**Calculated elastic constant C11 and shear modulus of crystals that contain bismuth**

Here we compare 9 crystals that contain bismuth. For each one the table gives the elastic constant C11 and shear modulus. The values come from LDA calculations in GPAW 26.7.0.

| crystal | C11 (GPa) | shear modulus (GPa) |
|---|---|---|
| TiCoBi (half-Heusler) | 268 | 64.31 |
| InBi3N4 (Pm-3m) | 267 | 70.99 |
| CoBi (NiAs type) | 205 | 66.77 |
| ScBi (rock salt) | 165 | 35.88 |
| Al2BiAs (P3m1) | 94 | 27.52 |
| BaLiBi (P6_3/mmc) | 72 | 24.82 |
| AlInBi2 (P-4m2) | 71 | 18.70 |
| Li3Bi (Fm-3m) | 46 | 25.14 |
| Na3BiSe4 (I-43m) | 34 | 5.55 |

Na3BiSe4 shows the lowest shear modulus, 5.55 GPa. InBi3N4 shows the highest, 70.99 GPa. As a rule, a higher shear modulus comes with a higher elastic constant C11. The rule is a tendency, not a law. An exception is InBi3N4 against TiCoBi: InBi3N4 has the higher shear modulus of the two (70.99 GPa against 64.31 GPa), yet its elastic constant C11 of 267 GPa is lower than that of TiCoBi (268 GPa).